The density, elastic constant C12, transverse speed of sound and elastic constant C13 given here for 10 crystals of two elements are computed values. They come from r2SCAN calculations carried out with VASP.

| crystal | density (g/cm³) | C12 (GPa) | transverse speed of sound (km/s) | C13 (GPa) |
|---|---|---|---|---|
| NiIr (P4/mmm) | 16.7 | 199 | 2.907 | 243.05 |
| Ni4W (I4/m) | 12.2 | 192 | 2.913 | 220.77 |
| CrB3 (R-3m) | 4.4 | 160 | 6.747 | 159.56 |
| Ga2O3 (R-3c) | 6.4 | 190 | 3.985 | 135.18 |
| HfSe (WC type) | 11.1 | 88 | 2.753 | 102.92 |
| TeO3 (R-3c) | 6.3 | -22 | 4.299 | 93.56 |
| TiSe (WC type) | 6.1 | 69 | 3.756 | 79.30 |
| La2O3 (P-4m2) | 5.8 | 76 | 2.538 | 55.22 |
| Mg3As2 (P-3m1) | 3.5 | 51 | 2.748 | 28.06 |
| InF3 (R-3c) | 4.9 | -4 | 2.143 | 27.09 |

There is a tendency for elastic constant C12 and elastic constant C13 to move in the same direction. Crystals with a higher elastic constant C12 mostly show a higher elastic constant C13. The trend does not hold for La2O3 and TeO3. La2O3 has a higher elastic constant C12 than TeO3 (76 GPa and -22 GPa). Its elastic constant C13 of 55.22 GPa is still lower than the 93.56 GPa of TeO3. Of all crystals listed, NiIr has the highest elastic constant C12 (199 GPa). TeO3 has the lowest elastic constant C12 (-22 GPa).